A data brief on single layers that contain nitrogen: band gap and ionisation energy

The band gap and ionisation energy shown for the following 6 single layers that contain nitrogen were obtained by calculation, with HSE06 as the method and Quantum ESPRESSO 7.5 as the code. The structures used here come from an earlier relaxation with PBEsol.

\begin{tabular}{lrr}
\hline
crystal & band gap (eV) & ionisation energy (eV) \\
\hline
BN & 5.63 & 6.578 \\
AlB3N4 & 5.08 & 6.324 \\
AlB2N3 & 4.80 & 6.151 \\
AlBN2 & 4.53 & 6.162 \\
Al3BN4 & 4.03 & 6.062 \\
AlN & 4.00 & 6.053 \\
\hline
\end{tabular}

Crystals with a larger band gap tend to have a higher ionisation energy as well. Compare AlB2N3 with AlBN2: the band gap is 4.80 eV for AlB2N3 and 4.53 eV for AlBN2, so AlB2N3 has the larger band gap. Its ionisation energy, however, is lower, 6.151 eV against 6.162 eV. The band gap is largest for BN and smallest for AlN, with values of 5.63 eV and 4.00 eV.